Calculated maximum gap near the Fermi level, change in volume per atom and distance to the site's neighbours for point defects in crystals that contain scandium

The values of maximum gap near the Fermi level, change in volume per atom and distance to the site's neighbours shown here for 9 point defects in crystals that contain scandium come from r2SCAN calculations carried out in VASP 6.6.1.

\begin{tabular}{lrrrrr}
\hline
crystal & crystal structure & defect & max. gap near the Fermi level (eV) & change in volume (\%) & mean distance to neighbours (Å) \\
\hline
Sc3InN4 & I4/mmm & Si-doped, cell of 32 atoms & 0.948 & -2.31 & 2.104 \\
YSc3AlN5 & Cm & O-doped, cell of 30 atoms & 0.814 & -0.51 & 2.323 \\
Sc2AlInN4 & Cm & 25\% Hf & 1.586 & 0.37 & 2.232 \\
YSc2In2N5 & R3m & 16.7\% Ti & 1.481 & -0.94 & 2.178 \\
ScTaO4 & Pc & 6.25\% N & 1.748 & 0.41 & 2.210 \\
Y2Sc5N7 & R-3m & 4.76\% O & 0.484 & -0.30 & 2.374 \\
Y3Sc4N7 & R3m & 4.76\% C & 0.371 & 0.57 & 2.377 \\
YScInN3 & P3m1 & Ti-doped, cell of 24 atoms & 1.216 & -1.51 & 2.223 \\
ScAlInN3 & P3m1 & Zn-doped, cell of 36 atoms & 1.394 & -1.60 & 2.008 \\
\hline
\end{tabular}

The distance to the site's neighbours and the change in volume per atom go roughly together in this table, in that a larger distance to the site's neighbours usually comes with a larger change in volume per atom. This does not hold for O-doped YSc3AlN5 and ScTaO4 with 6.25% N. The distance to the site's neighbours of O-doped YSc3AlN5 is larger (2.323 Å against 2.210 Å), but its change in volume per atom of -0.51 % is smaller than the 0.41 % of ScTaO4 with 6.25% N. Y3Sc4N7 with 4.76% C has the largest change in volume per atom in the table, at 0.57 %, while Si-doped Sc3InN4 has the smallest change in volume per atom, at -2.31 %.